We consider here 14 crystals that contain ruthenium, whose density and mean nearest-neighbour distance were computed with PBEsol in VASP and are listed in the table that follows.

| crystal | structure | density (g/cm³) | mean nearest-neighbour distance (Å) |
|---|---|---|---|
| Ru8Si7Ge | R3 | 8.572 | 2.39 |
| Ru4Si3Ge | R3 | 8.823 | 2.40 |
| Nb4Ru2CN | P-3m1 | 9.259 | 2.30 |
| CoCu4Ru | R-3m | 8.198 | 2.36 |
| La2ScRuO6 | I4/m | 6.933 | 2.10 |
| Fe2RuPb | Heusler | 12.061 | 2.66 |
| Ta4Al3Ru | Im-3m | 11.724 | 2.75 |
| TiRu2PbO6 | R3 | 8.002 | 2.02 |
| Ru4SiSn3 | R3 | 10.241 | 2.51 |
| CrRu2Si | Heusler | 9.332 | 2.54 |
| RuGe | C2/m | 9.587 | 2.50 |
| FeRu | P4/nmm | 10.755 | 2.49 |
| RuP2 | Immm | 6.181 | 2.36 |
| CaRu2Ge2 | I4/mmm | 7.253 | 2.59 |

The extremes of density are found in Fe2RuPb (12.061 g/cm³) and RuP2 (6.181 g/cm³). The mean nearest-neighbour distance and the density broadly rise together: where the one is larger, the other is usually higher as well.

Compare CaRu2Ge2 with Nb4Ru2CN. With 2.59 Å against 2.30 Å, CaRu2Ge2 has a larger mean nearest-neighbour distance, yet its density of 7.253 g/cm³ is lower than the 9.259 g/cm³ of Nb4Ru2CN. Likewise, CrRu2Si has a larger mean nearest-neighbour distance than FeRu (2.54 Å and 2.49 Å respectively), but the density of CrRu2Si, at 9.332 g/cm³, is lower than that of FeRu, at 10.755 g/cm³.